# Computed values for crystals of space group R3m that contain phosphorus: minimum optical phonon frequency and elastic constant C11

For 6 crystals of space group R3m that contain phosphorus, the table reports the minimum optical phonon frequency and elastic constant C11, computed at the PET-OMAD-S level in UPET 0.3.1. Do not count the mean atomic mass among the results. You can work it out from the formula.

| crystal | min. optical phonon at Γ (cm⁻¹) | C11 (GPa) | mean atomic mass (u) |
|---|---|---|---|
| B5As2PN2 | 102 | 264.47 | 26.3 |
| Al4As3P | 56 | 128.53 | 45.5 |
| Ga4InAs2P3 | 40 | 124.45 | 63.6 |
| Ga2In2Sb3P | 28 | 74.04 | 95.7 |
| CdPbSbP | 24 | 47.04 | 118.1 |
| InB3P4 | 21 | 227.23 | 33.9 |

Here the relation is complete but inverted. The order by mean atomic mass is the order by elastic constant C11 read backwards, crystal for crystal. Start with the extremes. B5As2PN2 has the highest elastic constant C11 in the table, at 264.47 GPa. CdPbSbP has the lowest, at 47.04 GPa.